Table of densities of states near the Fermi level for crystals of three elements

For 18 crystals of three elements, the densities of states near the Fermi level were calculated with r2SCAN, using VASP, and are summarised in the table. The column of mean atomic mass is derived from the chemical formula alone.

| crystal | structure | DOS within 0.2 eV of the Fermi level (states/eV per atom) | mean atomic mass (u) |
|---|---|---|---|
| TaW3Mo2 | Amm2 | 0.40 | 154.06 |
| Li3MgIn4 | P-4m2 | 0.33 | 63.05 |
| Ag2AuBi2 | Cmce | 0.42 | 166.13 |
| Ta3Nb3Al4 | Amm2 | 0.33 | 92.95 |
| TiNb2N3 | Immm | 0.42 | 45.95 |
| TiAlN | I-4m2 | 0.60 | 29.62 |
| Al2Au2C3 | R3m | 0.39 | 69.13 |
| NbAsP | C2/m | 0.11 | 66.27 |
| CoPtSi | P6_3/mmc | 0.55 | 94.03 |
| Cr2Mo2C3 | C2/m | 0.65 | 47.42 |
| Zr2WSi2 | P4/mbm | 0.30 | 84.49 |
| CaNiGe | P4/nmm | 0.69 | 57.13 |
| AlFe3C | Pm-3m | 0.76 | 41.31 |
| HfMoN | I-4m2 | 0.46 | 96.15 |
| GaAlAs2 | P-3m1 | 0.32 | 61.64 |
| In4Ni3Ag | Im-3m | 0.37 | 92.90 |
| CoNiSn2 | Pmma | 0.59 | 88.76 |
| AlFeRe2 | Pmmm | 0.76 | 113.81 |

A clear connection between the mean atomic mass and the density of states near the Fermi level is not apparent in these data. Averaged over the 3 crystals that contain niobium, the density of states near the Fermi level is 0.29 states/eV per atom. For the remaining crystals the average is 0.51 states/eV per atom.